## Table of formation energies for crystals that contain bismuth

This table covers 9 crystals that contain bismuth. Their formation energies were calculated with PBE using VASP. Mean atomic masses in the table come directly from the formulas, not from the calculations.

```
crystal,structure,mean atomic mass (u),formation energy (eV/atom)
Ca3BiPO7,I4mm,39.3,-2.0931
HgBiO2,P6_3/mmc,110.4,-0.6123
Mg6BiSbAs2,Ama2,62.6,-0.4043
Al6GaBiAs6,R3m,63.6,-0.3609
Al5BiSb4,R3m,83.1,-0.1148
AlIn3Bi2As2,Cm,117.4,-0.1075
Au2BiSbTe4,Cc,154.4,-0.0962
AlGaBi2,Cm,128.7,0.0527
InCu6Bi,Pmm2,88.1,0.0872
```

The formation energy ranges from −2.0931 eV/atom for Ca3BiPO7 to 0.0872 eV/atom for InCu6Bi. The mean atomic mass and the formation energy mostly rise together in this table. Against the trend, HgBiO2 combines a higher mean atomic mass than Al6GaBiAs6 (110.4 u versus 63.6 u) with a lower formation energy (−0.6123 eV/atom versus −0.3609 eV/atom). Another exception is formed by AlIn3Bi2As2 and InCu6Bi, since AlIn3Bi2As2 combines the higher mean atomic mass (117.4 u, versus 88.1 u for InCu6Bi) with a formation energy that is lower (−0.1075 eV/atom, versus 0.0872 eV/atom).